The density, band gap and formation energy shown here for 18 crystals that contain indium are calculated values. VASP was used, with r2SCAN as the method.

| crystal | structure | density (g/cm³) | band gap (eV) | formation energy (eV/atom) |
|---|---|---|---|---|
| Al3InP4 | P-4m2 | 3.061 | 1.9 | −0.64 |
| Mg4GaInAg2S8 | Amm2 | 3.437 | 2.4 | −1.13 |
| Al3InSb2P2 | R3m | 3.984 | 0.9 | −0.37 |
| InCd2CuS4 | I-42m | 4.740 | 0.6 | −0.71 |
| Al2In2SbAs3 | Pmm2 | 4.839 | 0.9 | −0.41 |
| AlIn2Sb2P | I-4m2 | 4.905 | 0.6 | −0.26 |
| Ga4In2As5P | Cm | 5.245 | 0.6 | −0.42 |
| BaInH3 | cubic perovskite | 5.303 | 0.0 | −0.10 |
| Ga3In2SbAs4 | Cm | 5.466 | 0.3 | −0.37 |
| In4SbP2N | P-4m2 | 5.512 | 0.0 | −0.11 |
| In6SbAs5 | P3m1 | 5.539 | 0.0 | −0.35 |
| InAgSe2 | Amm2 | 5.579 | 0.0 | −0.45 |
| Nb2GaInO8 | P2 | 6.055 | 3.6 | −2.57 |
| In4Cu3Sn | P4mm | 8.110 | 0.0 | 0.11 |
| InBiSb | P6_3/mmc | 8.319 | 0.0 | 0.12 |
| In4Ag3Sn | P4mm | 8.452 | 0.0 | 0.04 |
| In8Cu2AgAu | P422 | 8.906 | 0.0 | −0.07 |
| LuInPt | P-62m | 12.879 | 0.0 | −1.09 |

Crystals with a larger band gap tend to have a lower density. This does not hold for every pair. Nb2GaInO8 has a larger band gap than InCd2CuS4 (3.6 eV against 0.6 eV), but a higher density (6.055 g/cm³ against 4.740 g/cm³). The highest density in the table is found for LuInPt (12.879 g/cm³), the lowest for Al3InP4 (3.061 g/cm³).